Below are the change in volume per atom and substitution energy of 10 point defects in crystals that contain tin. They come from MACE-MPA-0+D3(BJ) calculations in MACE 0.3.16.

```
crystal    crystal structure                      defect  change in volume (%)  substitution energy (eV)
Sn2SeS3                 P3m1  Br-doped, cell of 24 atoms                   3.1                    -0.242
ZnSnTe2                  R3m  In-doped, cell of 28 atoms                   1.5                     0.066
GeSnO4                  P2/c   H-doped, cell of 24 atoms                   1.5                     3.565
SnC              zinc blende  Bi-doped, cell of 32 atoms                   1.3                     1.687
SnSe2              CdI2 type  Lu-doped, cell of 27 atoms                   0.8                    -2.665
FeAg2SnS4               Fmm2  Bi-doped, cell of 32 atoms                   0.7                     0.622
SnS2                    R-3m  Hf-doped, cell of 36 atoms                   0.0                    -3.137
HfSnSe4                P-3m1  Cl-doped, cell of 24 atoms                  -0.2                    -0.745
GeSnS4                I4_1/a  Al-doped, cell of 60 atoms                  -0.6                    -1.385
ZrSnSeS3                P3m1   N-doped, cell of 24 atoms                  -1.7                     2.398
```

The largest change in volume per atom in the table belongs to Br-doped Sn2SeS3 (3.1 %). The smallest change in volume per atom belongs to N-doped ZrSnSeS3 (-1.7 %). No clear trend connects the change in volume per atom with the substitution energy in this set. Neutral defects are assumed throughout. Energies refer to the pure elements as the source and sink of atoms.